# Crystals with the spinel structure compared by band gap and lattice parameter a

We start from 6 crystals with the spinel structure. For each of them the table gives the band gap and lattice parameter a, calculated at the vdW-DF-C09 level with SIESTA.

```
crystal  band gap (eV)   a (Å)
In2CdO4            0.9  9.2504
ZnIn2O4            1.2  8.9802
Zn2GeO4            1.3  8.3755
Mg2SnO4            1.8  8.6546
Mg2GeO4            2.9  8.3239
Mg2SiO4            4.8  8.1152
```

Of the crystals in the table, In2CdO4 has the largest lattice parameter a, 9.2504 Å, and Mg2SiO4 has the smallest, 8.1152 Å. Compare the lattice parameter a with the band gap: where the first is larger, the second is usually smaller. A counterexample is found in Mg2SnO4 and Zn2GeO4: 8.6546 Å against 8.3755 Å in lattice parameter a, so Mg2SnO4 has the larger lattice parameter a, but 1.8 eV against 1.3 eV in band gap, so its band gap is larger.